**Computed formation energy, minimum direct gap and volume per atom of crystals of four elements**

Using AM05 in SIESTA, we computed the formation energy, minimum direct gap and volume per atom of 8 crystals of four elements. The table summarizes these results.

```
crystal,structure,formation energy (eV/atom),minimum direct gap (eV),volume per atom (Å³)
Mg2ZnCdO4,P4/mmm,-1.90,2.190,10.740
Al2In3BN6,Cm,-0.49,1.102,12.052
Mg3CdSe2S2,Cmm2,-1.12,2.302,25.364
Cd3TeSeS,Cm,-0.50,0.586,29.590
NaLiHgTe2,P-4m2,-0.58,0.464,30.098
TlBiTeSe,C2/m,-0.38,0.347,32.218
NaCaLaBr6,P312,-2.14,3.701,33.028
Ba8Bi4NF,C2/m,-1.35,0.767,37.801
```

Among these crystals, the minimum direct gap is largest for NaCaLaBr6 (3.701 eV). It is smallest for TlBiTeSe (0.347 eV). In most cases, the crystals with a higher formation energy have a smaller minimum direct gap.

An exception appears for Al2In3BN6 and NaLiHgTe2. Their formation energies are -0.49 eV/atom and -0.58 eV/atom, so the formation energy of Al2In3BN6 is higher. Their minimum direct gaps are 1.102 eV and 0.464 eV, so the minimum direct gap of Al2In3BN6 is larger. The 3 crystals that contain tellurium have a mean minimum direct gap of 0.466 eV. The remaining crystals average 2.012 eV.